The table below lists the density of states near the Fermi level and formation energy of 7 crystals that contain iron, all calculated with LDA in VASP.

\begin{tabular}{lrr}
\hline
crystal & DOS within 0.2 eV of the Fermi level (states/eV per atom) & formation energy (eV/atom) \\
\hline
FeCoNi2B4 (Pm) & 0.4 & -0.45 \\
Fe4N (P-43m) & 1.2 & 0.02 \\
Fe4Si3Sn (R3) & 1.0 & -0.39 \\
Fe2Ni2Pd5Si (P4/mmm) & 1.1 & -0.05 \\
Ba2TaFeO6 (P4/mmm) & 0.3 & -2.93 \\
Mn3Fe3Sn2 (P-6m2) & 0.9 & 0.10 \\
TiFeNi4Pt2 (Pmmm) & 0.7 & -0.40 \\
\hline
\end{tabular}

The formation energy and the density of states near the Fermi level mostly go up together in this table: a higher formation energy usually comes with a higher density of states near the Fermi level. Mn3Fe3Sn2 goes against this: its formation energy is higher than that of Fe2Ni2Pd5Si (0.10 eV/atom against −0.05 eV/atom), yet its density of states near the Fermi level is lower (0.9 states/eV per atom against 1.1 states/eV per atom). The density of states near the Fermi level ranges from 0.3 states/eV per atom for Ba2TaFeO6 up to 1.2 states/eV per atom for Fe4N.